**Table of net spin moment per atom and mean nearest-neighbour distance for crystals of two elements**

For 12 crystals of two elements, the net spin moment per atom and mean nearest-neighbour distance were calculated with PBEsol in VASP. The results follow. Mean atomic masses are taken from the formulas, not from the calculations.

| crystal | structure | net moment per atom (μB) | mean nearest-neighbour distance (Å) | mean atomic mass (u) |
|---|---|---|---|---|
| CoO | Cmc2_1 | 0.00 | 1.8870 | 37 |
| NiF2 | rutile | 0.00 | 1.9808 | 32 |
| Gd2O3 | Ia-3 | 2.80 | 2.2808 | 72 |
| CrS2 | Pa-3 | 0.68 | 2.3321 | 39 |
| VS2 | Pa-3 | 0.47 | 2.3709 | 38 |
| CoGe2 | CdI2 type | 0.00 | 2.3882 | 68 |
| VFe2 | CdI2 type | 0.58 | 2.4300 | 54 |
| Co13Rh3 | Cmm2 | 1.39 | 2.4460 | 67 |
| CoCu | NiAs type | 0.76 | 2.4555 | 61 |
| CrNi | CsCl type | 1.28 | 2.4573 | 55 |
| SmO | rock salt | 2.91 | 2.4718 | 83 |
| GdIn3 | Cu3Au type | 1.74 | 3.2397 | 125 |

Dividing the table by whether the crystals contain oxygen gives 3 crystals with a mean net spin moment per atom of 1.90 μB and a remainder with a mean of 0.77 μB. Crystals with a larger net spin moment per atom tend to have a higher mean atomic mass as well. The trend does not hold for CrS2 against CoGe2. Although CrS2 has a larger net spin moment per atom, 0.68 μB compared with 0.00 μB, its mean atomic mass of 39 u is lower than the 68 u of CoGe2.